### Calculated mean nearest-neighbour distance and maximum zone-centre phonon frequency without LO shift of crystals that contain palladium

Calculated values (rVV10, VASP 6.6.1) of the mean nearest-neighbour distance and maximum zone-centre phonon frequency without LO shift are tabulated for 7 crystals that contain palladium.

```
crystal,structure,mean nearest-neighbour distance (Å),"max. phonon at Γ, no LO shift (cm⁻¹)"
PdS2,Pbca,2.1979,437.5
PdSeS,Pca2_1,2.3235,343.1
PdSeS,P2_1/c,2.3248,399.6
ZrPdS4,P2/m,2.4922,320.6
MgPd,CsCl type,2.7704,231.4
PdSn,NiAs type,2.7921,196.8
PdTe2,Pa-3,2.8056,144.4
```

A tendency is seen for the maximum zone-centre phonon frequency without LO shift to be lower in crystals whose mean nearest-neighbour distance is larger. PdSeS (P2_1/c) and PdSeS (Pca2_1) run against this. PdSeS (P2_1/c) has the larger mean nearest-neighbour distance (2.3248 Å against 2.3235 Å), but its maximum zone-centre phonon frequency without LO shift, 399.6 cm⁻¹, is higher than the 343.1 cm⁻¹ of PdSeS (Pca2_1). The mean nearest-neighbour distance of PdTe2, 2.8056 Å, is the largest mean nearest-neighbour distance in the table. At the other end stands PdS2 with 2.1979 Å.